Calculations with HSE12s, performed in VASP 6.6.1, provide the band gaps of the 13 crystals of four elements shown below. The calculations start from structures previously relaxed with PBEsol. The mean atomic mass is not a calculated result but follows directly from the chemical formula.

| crystal | mean atomic mass (u) | band gap (eV) |
|---|---|---|
| ZrWMoO8 (Cm) | 45.36 | 4.4 |
| Cs2AgBiCl6 (I4/mmm) | 79.54 | 2.8 |
| Al2GaInN4 (R3m) | 36.82 | 2.3 |
| LiInCd2Se4 (I-42m) | 82.81 | 2.2 |
| NaInCd2Se4 (I-42m) | 84.81 | 2.0 |
| Al2GaInP4 (R3m) | 45.30 | 1.8 |
| Cs2AgBiCl6 (P4/mmm) | 79.54 | 1.4 |
| InCd2AgSe4 (I-42m) | 95.42 | 1.3 |
| InCd2CuSe4 (I-42m) | 89.88 | 1.2 |
| Cu2HgSnS4 (I-4) | 71.83 | 0.9 |
| InCd2AuSe4 (I-42m) | 106.56 | 0.7 |
| Cu2HgSnSe4 (I-4) | 95.28 | 0.4 |
| Cu2HgSnTe4 (I-4) | 119.60 | 0.4 |

In most cases, a crystal with a larger band gap than another has the lower mean atomic mass of the two. Compared with Cu2HgSnS4, NaInCd2Se4 has a larger band gap (2.0 eV versus 0.9 eV) but a higher mean atomic mass (84.81 u versus 71.83 u), contrary to the general pattern. Along InCd2CuSe4 1.2 eV, InCd2AgSe4 1.3 eV, InCd2AuSe4 0.7 eV, where a single element is exchanged for the one below it in the periodic table, the band gap follows no uniform direction. The 3 crystals that contain tin have a mean band gap of 0.6 eV, compared with 2.0 eV for the rest.

It remains open, from calculations like these, whether each crystal can be made. Some of them exist only on paper.